**Table of calculated lattice parameter a, lattice parameter b and Fermi velocity for crystals of space group Pmmm that contain nickel**

Calculations with PBEsol, carried out in GPAW, provided the lattice parameter a, lattice parameter b and Fermi velocity of the 15 crystals of space group Pmmm that contain nickel given in the table.

| crystal | a (Å) | b (Å) | mean Fermi velocity (×10⁵ m/s) |
|---|---|---|---|
| MnCoNi2 | 2.4697 | 3.54 | 2.08 |
| CoNiPtW | 3.5293 | 3.72 | 2.21 |
| MnFeNi2 | 2.4828 | 3.54 | 2.26 |
| MnFeCoNi | 3.4638 | 3.47 | 2.47 |
| Ni2PdPt | 2.6737 | 3.58 | 2.58 |
| FeNi2Pt | 2.6045 | 3.52 | 2.71 |
| NbCoNiIr | 3.6688 | 3.70 | 2.89 |
| TiCoNiIr | 3.6374 | 3.67 | 2.94 |
| NbCoNiRu | 3.6586 | 3.71 | 3.02 |
| FeNiPt2 | 2.6830 | 3.64 | 3.14 |
| NiCuRu2 | 2.5637 | 3.73 | 3.35 |
| TiAlCoNi | 2.8365 | 4.08 | 3.35 |
| FeNiPdRh | 3.5830 | 3.73 | 3.39 |
| CoNiW2 | 2.6370 | 3.70 | 3.89 |
| CoNiSiGe | 2.8148 | 4.04 | 4.60 |

- The Fermi velocity ranges from 2.08 ×10⁵ m/s for MnCoNi2 to 4.60 ×10⁵ m/s for CoNiSiGe.
- Where the Fermi velocity is higher, the lattice parameter b is mostly larger too.
- One deviation from the trend is found when FeNiPt2 is compared with CoNiPtW: with a higher Fermi velocity (3.14 ×10⁵ m/s against 2.21 ×10⁵ m/s), FeNiPt2 nevertheless has a lattice parameter b that is smaller (3.64 Å against 3.72 Å).
- When the crystals are divided according to whether they contain manganese, the mean Fermi velocity is 2.27 ×10⁵ m/s for the 3 that do and 3.17 ×10⁵ m/s for those that do not.